The table below lists the distance to the site's neighbours and change in volume per atom of 8 bismuth-doped crystals that contain tellurium, as calculated with MACE-MPA-0+D3(BJ) in MACE.

```
crystal,crystal structure,defect,mean distance to neighbours (Å),change in volume (%)
Rb2NiTe2,Immm,"Bi-doped, cell of 35 atoms",2.62,0.301
Cd2HgTe3,I-4m2,"Bi-doped, cell of 30 atoms",2.83,0.235
Cd5HgTe4Se2,P3m1,"Bi-doped, cell of 36 atoms",2.86,1.076
In4Te2SeS,P3m1,"Bi-doped, cell of 32 atoms",2.88,0.659
In4TeSeS2,P3m1,"Bi-doped, −1.5% biaxial strain in the (0001) plane, cell of 32 atoms",2.88,-0.058
WMo3Te2Se6,P3m1,"Bi-doped, cell of 36 atoms",2.89,-0.073
GaInTeSe,P-6m2,"Bi-doped, cell of 32 atoms",2.90,-0.074
Mo2TeSe2S,P3m1,"Bi-doped, cell of 24 atoms",2.92,-0.154
```

The largest change in volume per atom in the table belongs to Bi-doped Cd5HgTe4Se2 (1.076 %), the smallest to Bi-doped Mo2TeSe2S (-0.154 %). Crystals with a larger change in volume per atom tend, on the whole, to have a smaller distance to the site's neighbours. The tendency does not hold for Bi-doped Cd5HgTe4Se2 and Bi-doped Rb2NiTe2. With a change in volume per atom of 1.076 %, Bi-doped Cd5HgTe4Se2 exceeds Bi-doped Rb2NiTe2 (0.301 %) in this respect, but its distance to the site's neighbours of 2.86 Å is larger than that of Bi-doped Rb2NiTe2, which is 2.62 Å.